### Defect formation energy, gap between filled and empty levels and maximum shift of a host atom of point defects in crystals that contain zinc

Listed here are 7 point defects in crystals that contain zinc with their defect formation energy, gap between filled and empty levels and maximum shift of a host atom. The values come from calculations with r2SCAN+D4, run in the unnamed plane-wave code.

<table>
<tr><th>crystal</th><th>crystal structure</th><th>defect</th><th>defect formation energy (eV)</th><th>gap between filled and empty levels (eV)</th><th>max. shift of a host atom (Å)</th></tr>
<tr><td>Zn4SeS3</td><td>P-43m</td><td>Se-on-S antisite, cell of 32 atoms</td><td>0.429</td><td>2.424</td><td>0.088</td></tr>
<tr><td>Zn2Cd2SeS3</td><td>P3m1</td><td>Cd-on-Zn antisite (site 3 of 4), cell of 48 atoms</td><td>0.164</td><td>1.373</td><td>0.166</td></tr>
<tr><td>Zn3Cd2SeS4</td><td>R3m</td><td>Se interstitial, cell of 41 atoms</td><td>1.988</td><td>1.364</td><td>1.233</td></tr>
<tr><td>Zn7Te4S3</td><td>Imm2</td><td>S vacancy (site 2 of 2), cell of 27 atoms</td><td>3.835</td><td>1.178</td><td>0.576</td></tr>
<tr><td>Zn3Ga2Se6</td><td>R3</td><td>Zn vacancy, cell of 43 atoms</td><td>2.993</td><td>0.927</td><td>1.045</td></tr>
<tr><td>MgZn3O4</td><td>P3m1</td><td>Zn interstitial, cell of 33 atoms</td><td>4.209</td><td>0.561</td><td>0.809</td></tr>
<tr><td>MgZnCdTe3</td><td>P3m1</td><td>Cd interstitial, cell of 25 atoms</td><td>2.277</td><td>0.225</td><td>0.131</td></tr>
</table>

Between the Cd interstitial in MgZnCdTe3, at 0.225 eV, and the Se-on-S antisite in Zn4SeS3, at 2.424 eV, lie all other gaps between filled and empty levels of the table. In most cases, a crystal whose gap between filled and empty levels is larger has a lower defect formation energy.

Compared with the Cd interstitial in MgZnCdTe3, the S vacancy in Zn7Te4S3 has a larger gap between filled and empty levels, 1.178 eV against 0.225 eV. Even so, its defect formation energy of 3.835 eV is higher than that of the Cd interstitial in MgZnCdTe3, 2.277 eV. The 4 crystals that contain sulfur have a mean gap between filled and empty levels of 1.585 eV. The others average 0.571 eV.

For these energies, the defects are taken as neutral and atoms are exchanged with the pure elements.